This entry collects elastic constant C13 and volume per atom for 10 crystals of space group R3 that contain oxygen. None of the values is measured: I calculated all of them in UPET 0.3.1 with PET-OMat-S.

```
crystal	C13 (GPa)	volume per atom (Å³)
Cr2AlGaO6	127.07	9.849
ScAl2RuO6	119.12	10.038
MgTi2CoO6	94.48	10.558
AlFe2BiO6	94.85	11.440
YV3O6	121.30	11.544
CrCuSn2O6	88.10	11.806
AlFeBiAsO6	12.20	12.658
BaHfTi2O6	91.53	12.823
ScRuBi2O6	80.69	13.420
SrFeReAsO6	40.44	13.574
```

Where one crystal has a higher elastic constant C13 than another, its volume per atom is usually smaller. YV3O6 has a higher elastic constant C13 than MgTi2CoO6 (121.30 GPa against 94.48 GPa), yet its volume per atom is larger: 11.544 Å³ against 10.558 Å³. Likewise, ScRuBi2O6 runs against the tendency when set beside AlFeBiAsO6: its elastic constant C13 is higher (80.69 GPa against 12.20 GPa), while its volume per atom is larger (13.420 Å³ against 12.658 Å³). The highest elastic constant C13 in the table belongs to Cr2AlGaO6 (127.07 GPa), the lowest to AlFeBiAsO6 (12.20 GPa). Among the crystals that contain iron, 3 in all, the elastic constant C13 averages 49.16 GPa. The remaining crystals average 103.18 GPa.